The table lists the electron affinity, minimum direct gap and ionisation energy of 14 films that contain selenium, calculated with PBE0@PBE in GPAW. Before these calculations, the structures had been relaxed with r2SCAN.

```
crystal         crystal structure    film  electron affinity (eV)  minimum direct gap (eV)  ionisation energy (eV)
Ga2SeS(110)                Pmn2_1  10.4 Å                   3.512                     2.90                     6.4
MgCdSeS(11-20)               P3m1  12.5 Å                   3.425                     3.44                     6.9
Mg5Te3Se2(100)               C2/m   4.6 Å                   3.314                     3.17                     6.3
TlAgSe(010)                  Pnma   9.2 Å                   3.188                     2.52                     5.7
Lu2Se3(010)                  Immm   5.5 Å                   3.137                     3.67                     6.7
NaInSe2(11-20)               R-3m   7.9 Å                   3.060                     3.31                     6.4
Zn5SeS4(100)                 Imm2   5.7 Å                   3.022                     4.21                     7.1
Cd2TeSe(11-20)               P3m1   4.5 Å                   2.993                     3.63                     6.6
MgZnSe2(11-20)               P3m1   8.3 Å                   2.981                     4.09                     7.1
Zn2BeSeS2(010)               Imm2   5.6 Å                   2.776                     4.29                     6.8
Mg3Se2S(11-20)               P3m1   4.1 Å                   2.648                     4.53                     7.1
Pb3Se2S(010)                 Immm   6.0 Å                   2.499                     2.68                     5.2
CaSe(110)               rock salt   6.2 Å                   2.088                     2.89                     5.0
Rb2Se(110)           antifluorite  17.2 Å                   1.325                     3.16                     4.4
```

The largest minimum direct gap belongs to Mg3Se2S(11-20), at 4.53 eV. The smallest belongs to TlAgSe(010), at 2.52 eV. Crystals with a higher ionisation energy mostly have a larger minimum direct gap as well. This does not hold for TlAgSe(010) and Rb2Se(110). The ionisation energy of TlAgSe(010), 5.7 eV, exceeds the 4.4 eV of Rb2Se(110), but the minimum direct gap of TlAgSe(010) is smaller: 2.52 eV against 3.16 eV.